Here you find 6 crystals of space group P-43m that contain oxygen with their static permittivity, electronic permittivity and lattice parameter a, each calculated with r2SCAN in the unnamed plane-wave code.

```
crystal  static relative permittivity  electronic relative permittivity   a (Å)
Hf3SnO8                            35                              4.73  5.0994
Hf3TiO8                            29                              5.07  5.0482
Hf3GeO8                            20                              4.58  5.0364
Be4Se3O                            10                              5.49  4.8338
Be4S3O                              8                              4.79  4.6095
Be4SO3                              9                              3.65  4.0953
```

The lattice parameter a is largest for Hf3SnO8, at 5.0994 Å, and smallest for Be4SO3, at 4.0953 Å. In general, a higher static permittivity goes with a larger lattice parameter a in this table. Be4SO3 does not fit this tendency: its static permittivity is higher than that of Be4S3O (9 against 8), yet its lattice parameter a is smaller, 4.0953 Å against 4.6095 Å. If you average the lattice parameter a over the 3 crystals that contain beryllium, you get 4.5129 Å. For the remaining crystals you get 5.0613 Å.